# Results for crystals that contain indium: density and mean nearest-neighbour distance

For 7 crystals that contain indium, the density and mean nearest-neighbour distance were calculated with PBE, using the unnamed plane-wave code. The values are collected below. The mean atomic mass is read off the formula, so it does not depend on the calculations.

```
crystal     structure  mean atomic mass (u)  density (g/cm³)  mean nearest-neighbour distance (Å)
LaInAg2       Heusler                 117.4             8.18                                 3.14
Ga3InBi4           Cm                 145.0             6.85                                 2.81
GaInCu2Te4        I-4                 102.8             5.74                                 2.64
In4TeS3            Pm                  85.4             4.95                                 2.60
AlGa2InP4          Pm                  50.6             3.79                                 2.40
YInN2            Imm2                  57.9             6.87                                 2.35
Sr2InCu3O7       Pmmm                  45.6             5.98                                 2.05
```

No crystal here has a mean nearest-neighbour distance above that of LaInAg2, which is 3.14 Å, and none has one below that of Sr2InCu3O7, which is 2.05 Å. On the whole, the mean nearest-neighbour distance rises with the mean atomic mass: where the mean atomic mass is higher, the mean nearest-neighbour distance tends to be larger too. Ga3InBi4 and LaInAg2 go the other way. Although the mean atomic mass of Ga3InBi4 is higher (145.0 u versus 117.4 u), its mean nearest-neighbour distance of 2.81 Å is smaller than the 3.14 Å found for LaInAg2.

These calculations say nothing about whether each crystal can be made, and some of them exist only on paper.